**Films that contain mercury: minimum direct gap, ionisation energy and electron affinity**

The table lists the minimum direct gap, ionisation energy and electron affinity of 6 films that contain mercury, calculated with r2SCAN+D3(BJ) in VASP 6.6.1. All structures used here had previously been relaxed with r2SCAN.

```
crystal	crystal structure	film	minimum direct gap (eV)	ionisation energy (eV)	electron affinity (eV)
Mg3HgSe2S2(11-20)	P3m1	6.2 Å	2.48	6.1	3.7
ZnCdHgTe3(11-20)	P3m1	9.0 Å	1.53	5.4	3.9
ZnHgSeS(11-20)	R3m	8.1 Å	1.55	5.9	4.4
CdHgS2(100)	Pca2_1	7.2 Å	1.67	6.0	4.4
Hg2TeS(11-20)	R3m	8.8 Å	1.00	5.4	4.4
MgHgSe2(11-20)	R3m	10.7 Å	1.48	5.9	4.4
```

The minimum direct gap ranges from 1.00 eV for Hg2TeS(11-20) to 2.48 eV for Mg3HgSe2S2(11-20). On the whole, the minimum direct gap and the ionisation energy rise together: where the minimum direct gap is larger, the ionisation energy is mostly higher too.

One counterexample is ZnCdHgTe3(11-20), whose minimum direct gap of 1.53 eV is larger than that of MgHgSe2(11-20) (1.48 eV), although its ionisation energy, 5.4 eV, is lower than the 5.9 eV of MgHgSe2(11-20). Grouping the table shows a mean minimum direct gap of 1.84 eV among the 3 crystals that contain selenium and of 1.40 eV among the remainder.